# Tabulated maximum atomic spin moment, distance to the site's neighbours and change in volume per atom for point defects in crystals that contain iron

The table that follows gives calculated values of maximum atomic spin moment, distance to the site's neighbours and change in volume per atom for 8 point defects in crystals that contain iron. All calculations were run in VASP 6.6.1 with r2SCAN.

```
crystal    crystal structure                      defect  max. spin moment of an atom (μB)  mean distance to neighbours (Å)  change in volume (%)
BiFeO3                   R3c   P-doped, cell of 30 atoms                             3.966                            2.259                  4.97
GaFe3                  Fm-3m                      25% Sn                             2.682                            2.604                  3.31
FeS2                    Pnnm  Cl-doped, cell of 24 atoms                             0.295                            2.367                  1.79
FeBO3                   R-3c                    12.5% Si                             4.179                            1.675                  0.91
Fe2B                  I4/mcm  Mn-doped, cell of 24 atoms                             2.780                            2.512                  0.56
Ba2FeMoO6              Fm-3m   W-doped, cell of 40 atoms                             3.890                            1.937                  0.26
FeCO3                   R-3c                     12.5% B                             3.796                            1.378                 −0.22
Fe2O3                   R-3c                     16.7% P                             3.434                            2.192                 −1.02
```

Where the maximum atomic spin moment is larger, the distance to the site's neighbours is usually smaller. Counter to this trend, the maximum atomic spin moment of P-doped BiFeO3 (3.966 μB) is larger than that of FeCO3 with 12.5% B (3.796 μB), and yet the distance to the site's neighbours of P-doped BiFeO3 (2.259 Å) is larger than that of FeCO3 with 12.5% B (1.378 Å). Of the crystals listed, GaFe3 with 25% Sn has the largest distance to the site's neighbours, at 2.604 Å, and FeCO3 with 12.5% B the smallest, at 1.378 Å.